## Calculated elastic constant C11, Poisson's ratio, formation energy and estimated Vickers hardness of crystals with the zinc-blende structure

For 6 crystals with the zinc-blende structure, the elastic constant C11, Poisson's ratio, formation energy and estimated Vickers hardness were calculated with r2SCAN using GPAW. The results are tabulated below.

| crystal | C11 (GPa) | Poisson's ratio | formation energy (eV/atom) | estimated Vickers hardness (GPa) |
|---|---|---|---|---|
| SiSn | 104.61 | 0.23 | 0.14 | 6 |
| BAs | 291.72 | 0.14 | −0.11 | 21 |
| SiGe | 148.01 | 0.20 | 0.02 | 9 |
| BN | 825.66 | 0.12 | −1.32 | 61 |
| SnC | 218.74 | 0.22 | 0.69 | 14 |
| GeC | 345.97 | 0.17 | 0.32 | 24 |

Crystals with a higher Poisson's ratio mostly had a higher formation energy as well. Against this, SiSn had a higher Poisson's ratio than SnC (0.23 and 0.22), while its formation energy was lower (0.14 eV/atom and 0.69 eV/atom). Across the table, the formation energy ranged from −1.32 eV/atom for BN to 0.69 eV/atom for SnC.